### Calculated density of states near the Fermi level and formation energy of crystals that contain germanium

For 13 crystals that contain germanium, the density of states near the Fermi level and formation energy were calculated in SIESTA 5.4.2 at the PBEsol level and are listed below.

| crystal | DOS within 0.2 eV of the Fermi level (states/eV per atom) | formation energy (eV/atom) |
|---|---|---|
| Ti2SiGe (Pmmm) | 0.589 | -0.57 |
| Ca2Ge3Pb3 (P-4m2) | 0.350 | -0.30 |
| Sr2Mn2SiGe (Pmm2) | 0.771 | -0.12 |
| Mn3Ge2Pb (P6/mmm) | 0.463 | 0.05 |
| Zr2ZnNiGe2 (Immm) | 0.411 | -0.72 |
| TlAuGe (P6_3mc) | 0.443 | 0.15 |
| In2GeS4 (I-4m2) | 0.193 | -0.45 |
| W3Si5Ge (Cm) | 0.102 | -0.35 |
| ZrTiGe2 (Amm2) | 0.440 | -0.60 |
| PtGe4Te2Se3 (R3m) | 0.583 | -0.13 |
| Ba2GeSnO6 (P4/mmm) | 0.150 | -2.27 |
| Ge2SnPb (Pmm2) | 0.183 | 0.22 |
| GaGe (wurtzite) | 0.394 | 0.18 |

Formation energy ranges from -2.27 eV/atom for Ba2GeSnO6 up to 0.22 eV/atom for Ge2SnPb. There is no evident trend linking formation energy to density of states near the Fermi level in the data below.